**C-axis Drude plasma energy, basal-plane product of resistivity and mean free path and elastic constant C33, computed for crystals that contain vanadium**

The following table gives c-axis Drude plasma energy, basal-plane product of resistivity and mean free path and elastic constant C33 for 13 crystals that contain vanadium, as calculated by the unnamed code at the r2SCAN level.

```
crystal  structure  c-axis Drude plasma energy (eV)  basal-plane product of resistivity and mean free path (×10⁻¹⁶ Ω m²)  C33 (GPa)
TaVC2        P-3m1                              5.2                                                               12.829      675.4
VWC2         P-3m1                              5.0                                                                8.068      670.2
Ta2VN3         P-6                              2.7                                                               30.053      660.4
Ti2VC2N       I4mm                              3.9                                                                8.166      549.5
ZrV2C3      I4/mmm                              5.1                                                                8.849      535.7
VWSi4       P4/mmm                              2.7                                                               16.158      514.0
VB2         P6/mmm                              6.8                                                                7.945      512.3
TiVMoC2        R3m                              4.3                                                               14.291      463.7
ZrVWC2         R3m                              4.3                                                               15.750      462.5
VSi2        I4/mmm                              4.4                                                               10.590      441.9
TaVMoP3       P3m1                              3.0                                                               16.021      429.4
TaVW2       P4/mmm                              7.7                                                                6.059      377.6
VWC          I-4m2                              2.2                                                                8.174      243.1
```

The values of elastic constant C33 give no clear indication of c-axis Drude plasma energy here. For VWC2 and Ta2VN3, elastic constant C33 is nearly the same, 670.2 GPa and 660.4 GPa. C-axis Drude plasma energy, at 5.0 eV and 2.7 eV, is clearly different. Not all of these crystals are necessarily makeable. The calculations do not address this, and some crystals exist only on paper.